Each row gives one of 8 crystals with the spinel structure that contain oxygen. The columns hold the lattice parameter a, band gap and density, as calculated with LDA in SIESTA.

| crystal | a (Å) | band gap (eV) | density (g/cm³) |
|---|---|---|---|
| TiCo2O4 | 8.23 | 0.000 | 5.474 |
| ZnIn2O4 | 8.87 | 1.384 | 6.836 |
| MgIn2O4 | 8.92 | 1.935 | 5.952 |
| CdAl2O4 | 8.32 | 2.905 | 5.305 |
| Mg2GeO4 | 8.22 | 3.166 | 4.438 |
| MgGa2O4 | 8.32 | 3.380 | 5.251 |
| Mg2SiO4 | 8.01 | 5.140 | 3.630 |
| MgAl2O4 | 8.05 | 5.485 | 3.629 |

Of all entries, MgIn2O4 shows the largest lattice parameter a (8.92 Å). The smallest lattice parameter a belongs to Mg2SiO4 (8.01 Å). Where the density is higher, the lattice parameter a is mostly larger too.

TiCo2O4 and MgGa2O4 do not fit the tendency. The density is 5.474 g/cm³ for TiCo2O4 and 5.251 g/cm³ for MgGa2O4. The lattice parameter a is 8.23 Å for TiCo2O4 and 8.32 Å for MgGa2O4, so the lattice parameter a of TiCo2O4 is smaller. MgAl2O4 8.05 Å, MgGa2O4 8.32 Å, MgIn2O4 8.92 Å: one element is replaced by the one below it in the same group. The lattice parameter a goes up every time. LDA tends to give band gaps below the measured values.